# Work function and density of states near the Fermi level across films that contain nickel

What we had here were 14 films that contain nickel, and for each of them we calculated the work function and density of states near the Fermi level with PBEsol, using SIESTA 5.4.2. All the crystal structures had been relaxed beforehand with PBE, and those were the structures the calculations used.

```json
[
  {"crystal": "FeNi(101)", "crystal structure": "P4/mmm", "film": "8.2 Å", "work function (eV)": 4.824, "DOS within 0.2 eV of the Fermi level (states/eV per atom)": 0.900},
  {"crystal": "NiPtGe(100)", "crystal structure": "I-4m2", "film": "9.7 Å", "work function (eV)": 4.823, "DOS within 0.2 eV of the Fermi level (states/eV per atom)": 0.552},
  {"crystal": "Co2NiSi6(101)", "crystal structure": "I4/mmm", "film": "11.1 Å", "work function (eV)": 4.816, "DOS within 0.2 eV of the Fermi level (states/eV per atom)": 0.383},
  {"crystal": "MnNi3(111)", "crystal structure": "Cu3Au type", "film": "6.2 Å", "work function (eV)": 4.660, "DOS within 0.2 eV of the Fermi level (states/eV per atom)": 1.323},
  {"crystal": "Ni2PtSi6(11-20)", "crystal structure": "P-3m1", "film": "3.9 Å", "work function (eV)": 4.477, "DOS within 0.2 eV of the Fermi level (states/eV per atom)": 0.382},
  {"crystal": "CrNiTe2(010)", "crystal structure": "Imm2", "film": "17.1 Å", "work function (eV)": 4.477, "DOS within 0.2 eV of the Fermi level (states/eV per atom)": 0.704},
  {"crystal": "NbNi2Ge(100)", "crystal structure": "Pmmn", "film": "8.0 Å", "work function (eV)": 4.321, "DOS within 0.2 eV of the Fermi level (states/eV per atom)": 1.030},
  {"crystal": "Ni3N(11-20)", "crystal structure": "P6_322", "film": "9.2 Å", "work function (eV)": 4.310, "DOS within 0.2 eV of the Fermi level (states/eV per atom)": 0.804},
  {"crystal": "NiPdSi2(010)", "crystal structure": "Pmc2_1", "film": "17.8 Å", "work function (eV)": 4.252, "DOS within 0.2 eV of the Fermi level (states/eV per atom)": 0.417},
  {"crystal": "In2Ni3Bi2(110)", "crystal structure": "C2/m", "film": "4.0 Å", "work function (eV)": 3.981, "DOS within 0.2 eV of the Fermi level (states/eV per atom)": 0.735},
  {"crystal": "BaNi2As2(100)", "crystal structure": "I4/mmm", "film": "8.3 Å", "work function (eV)": 3.485, "DOS within 0.2 eV of the Fermi level (states/eV per atom)": 0.871},
  {"crystal": "Fe2Ni2W(0001)", "crystal structure": "–", "film": "8 Å, W at the surface", "work function (eV)": 3.086, "DOS within 0.2 eV of the Fermi level (states/eV per atom)": 1.163},
  {"crystal": "TiNi(100)", "crystal structure": "Cmcm", "film": "11.2 Å", "work function (eV)": 2.706, "DOS within 0.2 eV of the Fermi level (states/eV per atom)": 0.922},
  {"crystal": "LaNiBN(100)", "crystal structure": "P4/nmm", "film": "3.8 Å", "work function (eV)": 2.260, "DOS within 0.2 eV of the Fermi level (states/eV per atom)": 0.550}
]
```

Looking down the density of states near the Fermi level column, MnNi3(111) came out on top with 1.323 states/eV per atom, while Ni2PtSi6(11-20) was at the other end with 0.382 states/eV per atom. Between work function and density of states near the Fermi level we found no clear relation in this table. NbNi2Ge(100) and NiPdSi2(010) had nearly the same work function, 4.321 eV and 4.252 eV, but clearly different densities of states near the Fermi level, 1.030 states/eV per atom and 0.417 states/eV per atom.